I run PBE calculations in GPAW 26.7.0 for 15 crystals of space group P3m1, and the table shows the resulting density of states near the Fermi level and Fermi velocity. The column with the mean atomic mass needs no calculation beyond the formula.

| crystal | DOS within 0.2 eV of the Fermi level (states/eV per atom) | mean atomic mass (u) | mean Fermi velocity (×10⁵ m/s) |
|---|---|---|---|
| CuAgIrMo | 0.5 | 114.9 | 5.7 |
| NiCuRu | 1.2 | 74.4 | 2.9 |
| LiAg | 0.3 | 57.4 | 9.6 |
| TaVC | 0.4 | 81.3 | 2.6 |
| InCu | 0.4 | 89.2 | 8.8 |
| InCuAu | 0.3 | 125.1 | 9.9 |
| ReMo | 1.1 | 141.1 | 3.7 |
| InCuAuPd | 0.3 | 120.4 | 8.0 |
| MnCoNi | 1.6 | 57.5 | 2.0 |
| InAuPdGe | 0.4 | 122.7 | 8.1 |
| AlCuAg | 0.3 | 66.1 | 9.4 |
| GaAuPdSb | 0.4 | 123.7 | 8.1 |
| InAuPdSb | 0.4 | 135.0 | 8.3 |
| InCuAg | 0.3 | 95.4 | 10.9 |
| RuWN2 | 0.6 | 78.2 | 3.5 |

Of all the crystals here, InCuAg comes out with the highest Fermi velocity (10.9 ×10⁵ m/s), while MnCoNi has the lowest (2.0 ×10⁵ m/s). On the whole, the Fermi velocity falls as the density of states near the Fermi level rises: where the density of states near the Fermi level is higher, the Fermi velocity tends to be lower. Against this tendency, InCu has a higher density of states near the Fermi level than InCuAuPd (0.4 states/eV per atom against 0.3 states/eV per atom) and yet a higher Fermi velocity (8.8 ×10⁵ m/s against 8.0 ×10⁵ m/s). CuAgIrMo and TaVC break the trend too: CuAgIrMo has the higher density of states near the Fermi level (0.5 states/eV per atom against 0.4 states/eV per atom), yet its Fermi velocity of 5.7 ×10⁵ m/s is higher than the 2.6 ×10⁵ m/s of TaVC. The mean Fermi velocity is 9.0 ×10⁵ m/s among the crystals that contain indium (there are 6) and 5.3 ×10⁵ m/s among the others.